### Table of density, formation energy and volume per atom for crystals that contain iridium

The following table holds results for 18 crystals that contain iridium, namely their density, formation energy and volume per atom. These were computed with PET-OMat-S in UPET 0.3.1. No calculation is involved in the mean atomic mass, which is obtained from the formula.

```json
[
  {"crystal": "MgIrP2 (R3m)", "density (g/cm³)": 5.52, "formation energy (eV/atom)": -0.196, "mean atomic mass (u)": 70, "volume per atom (Å³)": 21.0},
  {"crystal": "Ga3Ir (P4_2/mnm)", "density (g/cm³)": 9.01, "formation energy (eV/atom)": -0.357, "mean atomic mass (u)": 100, "volume per atom (Å³)": 18.5},
  {"crystal": "CeGa2Ir2 (I4/mmm)", "density (g/cm³)": 11.92, "formation energy (eV/atom)": -0.662, "mean atomic mass (u)": 133, "volume per atom (Å³)": 18.5},
  {"crystal": "GdIr3 (R-3m)", "density (g/cm³)": 16.93, "formation energy (eV/atom)": -0.552, "mean atomic mass (u)": 183, "volume per atom (Å³)": 18.0},
  {"crystal": "Zr3Hf4IrSi8 (Pm)", "density (g/cm³)": 8.61, "formation energy (eV/atom)": -0.756, "mean atomic mass (u)": 88, "volume per atom (Å³)": 16.9},
  {"crystal": "NbPtIrW5 (Pmm2)", "density (g/cm³)": 17.98, "formation energy (eV/atom)": -0.056, "mean atomic mass (u)": 175, "volume per atom (Å³)": 16.2},
  {"crystal": "Ga4CuIr (I422)", "density (g/cm³)": 9.28, "formation energy (eV/atom)": -0.227, "mean atomic mass (u)": 89, "volume per atom (Å³)": 15.9},
  {"crystal": "Ir4SiGe (P-6m2)", "density (g/cm³)": 16.75, "formation energy (eV/atom)": -0.132, "mean atomic mass (u)": 145, "volume per atom (Å³)": 14.4},
  {"crystal": "Li3Zr2Ir3B (R3m)", "density (g/cm³)": 10.30, "formation energy (eV/atom)": -0.433, "mean atomic mass (u)": 88, "volume per atom (Å³)": 14.2},
  {"crystal": "IrRu (P4/mmm)", "density (g/cm³)": 17.24, "formation energy (eV/atom)": -0.023, "mean atomic mass (u)": 147, "volume per atom (Å³)": 14.1},
  {"crystal": "NiIrGe (Pmn2_1)", "density (g/cm³)": 13.24, "formation energy (eV/atom)": -0.193, "mean atomic mass (u)": 108, "volume per atom (Å³)": 13.5},
  {"crystal": "Cu5IrWMo (Amm2)", "density (g/cm³)": 12.30, "formation energy (eV/atom)": 0.244, "mean atomic mass (u)": 99, "volume per atom (Å³)": 13.3},
  {"crystal": "Co2NiIrGe4 (P4/mmm)", "density (g/cm³)": 10.29, "formation energy (eV/atom)": -0.016, "mean atomic mass (u)": 82, "volume per atom (Å³)": 13.3},
  {"crystal": "Co6PtRh4Ir (P1)", "density (g/cm³)": 12.41, "formation energy (eV/atom)": 0.023, "mean atomic mass (u)": 96, "volume per atom (Å³)": 12.9},
  {"crystal": "Al2CoIr (I4/mmm)", "density (g/cm³)": 9.90, "formation energy (eV/atom)": -0.777, "mean atomic mass (u)": 76, "volume per atom (Å³)": 12.8},
  {"crystal": "VNiIr2Si4 (P4/mmm)", "density (g/cm³)": 9.91, "formation energy (eV/atom)": -0.350, "mean atomic mass (u)": 76, "volume per atom (Å³)": 12.7},
  {"crystal": "AlCoNiIr (Pmmm)", "density (g/cm³)": 11.29, "formation energy (eV/atom)": -0.345, "mean atomic mass (u)": 84, "volume per atom (Å³)": 12.4},
  {"crystal": "Co3Ir (P6_3/mmc)", "density (g/cm³)": 12.99, "formation energy (eV/atom)": 0.019, "mean atomic mass (u)": 92, "volume per atom (Å³)": 11.8}
]
```

The two ends of the density column are NbPtIrW5, whose value of 17.98 g/cm³ is the highest, and MgIrP2, whose value of 5.52 g/cm³ is the lowest. As a general tendency, the mean atomic mass and the density rise together: crystals whose mean atomic mass is higher usually have a higher density.

AlCoNiIr and Ga3Ir are one counterexample. The mean atomic mass of Ga3Ir (100 u) is higher than that of AlCoNiIr (84 u), but the density of Ga3Ir (9.01 g/cm³) is lower than that of AlCoNiIr (11.29 g/cm³). The atoms of Ga3Ir are heavier than those of AlCoNiIr, yet Ga3Ir is less dense. The reason is the volume per atom, which is 18.5 Å³ for Ga3Ir and 12.4 Å³ for AlCoNiIr. Since density is the mean atomic mass divided by this volume, the extra room outweighs the heavier atoms.